## Volume per atom and lattice parameter b of crystals of space group Pm that contain germanium

The table below lists the volume per atom and lattice parameter b of 18 crystals of space group Pm that contain germanium, as calculated with PBEsol in CP2K. The mean atomic mass given in the table is not a result of the calculations but follows directly from the formula.

```
crystal      volume per atom (Å³)  mean atomic mass (u)  b (Å)
Si3Ge3N8                     11.6                    30   3.02
Ge2SiN4                      12.0                    33   3.05
HfSi3GeSnN8                  12.8                    40   3.10
ZrHfGeSnO8                   11.9                    49   3.19
Ni3IrSi3Ge                   12.9                    66   3.41
Ni3PdSi3Ge                   13.0                    55   3.41
Co3PtGe4                     13.9                    83   3.41
Hf2GeSn3N8                   16.0                    64   3.42
Ni2Pd2Si3Ge                  13.8                    61   3.45
Hf2GeSnO8                    11.2                    56   3.49
Ni3PtSi2Ge2                  13.5                    72   3.49
Ni2Pt2Si3Ge                  13.8                    83   3.50
CoNi2PtGe4                   14.1                    83   3.53
Ni3PtGe4                     14.3                    83   3.55
PtIrSiGe                     15.3                   122   3.63
Pt4SiGe3                     16.2                   128   3.71
SiGe                         21.9                    50   3.96
Si2GeSn                      24.7                    62   4.10
```

The volume per atom and the lattice parameter b rise together in most cases, though not in every pair of crystals. Ni3IrSi3Ge departs from this tendency. Its volume per atom is larger than that of Hf2GeSnO8 (12.9 Å³ against 11.2 Å³), yet its lattice parameter b is smaller (3.41 Å against 3.49 Å). Another such case is that of Hf2GeSn3N8 and Ni2Pt2Si3Ge. The volume per atom of Hf2GeSn3N8, 16.0 Å³, is larger than that of Ni2Pt2Si3Ge, 13.8 Å³, whereas the lattice parameter b of Hf2GeSn3N8 (3.42 Å) is smaller than that of Ni2Pt2Si3Ge (3.50 Å). At the extremes of the table are Si2GeSn, whose lattice parameter b of 4.10 Å is the largest lattice parameter b listed, and Si3Ge3N8, whose lattice parameter b of 3.02 Å is the smallest lattice parameter b.

Calculations such as these do not indicate whether all of the crystals can be made. Certain of them exist solely on paper.